# Surface energy, minimum direct gap and ionisation energy of films that contain oxygen

Calculations with PBE in the unnamed plane-wave code gave the surface energy, minimum direct gap and ionisation energy of the 11 films that contain oxygen listed here.

| crystal | crystal structure | film | surface energy (J/m²) | minimum direct gap (eV) | ionisation energy (eV) |
|---|---|---|---|---|---|
| LiNbO3(11-20) | R3c | 5.2 Å | 0.82 | 3.4 | 6.74 |
| Sr2ZrTiO6(100) | I4/m | 8.5 Å | 0.97 | 2.9 | 5.95 |
| SnSiO4(100) | I-4 | 5.3 Å | 0.57 | 2.6 | 7.69 |
| SrTiO3(100) | I4/mcm | 11.1 Å | 0.87 | 2.6 | 6.17 |
| HfO2(001) | rutile | 4.9 Å | 2.19 | 2.5 | 4.75 |
| CaO(110) | rock salt | 3.4 Å | 1.15 | 2.3 | 3.83 |
| TiO2(001) | I4_1/amd | 19.4 Å | 1.04 | 1.8 | 6.24 |
| TaVO5(100) | Pmn2_1 | 5.6 Å | 0.48 | 1.7 | 6.38 |
| GeO2(001) | C2/m | 12.8 Å | 0.32 | 1.7 | 7.39 |
| MgAlInO4(11-20) | R3m | 5.0 Å | 1.18 | 1.6 | 5.60 |
| InHO2(100) | Pmn2_1 | 16.7 Å | 1.10 | 1.6 | 6.42 |

Crystals with a higher surface energy mostly had a lower ionisation energy. InHO2(100) was an exception when compared with SrTiO3(100). Its surface energy was higher, 1.10 J/m² against 0.87 J/m², and yet its ionisation energy was higher, 6.42 eV against 6.17 eV. Of all entries, the surface energy of HfO2(001) was highest (2.19 J/m²), and that of GeO2(001) was lowest (0.32 J/m²).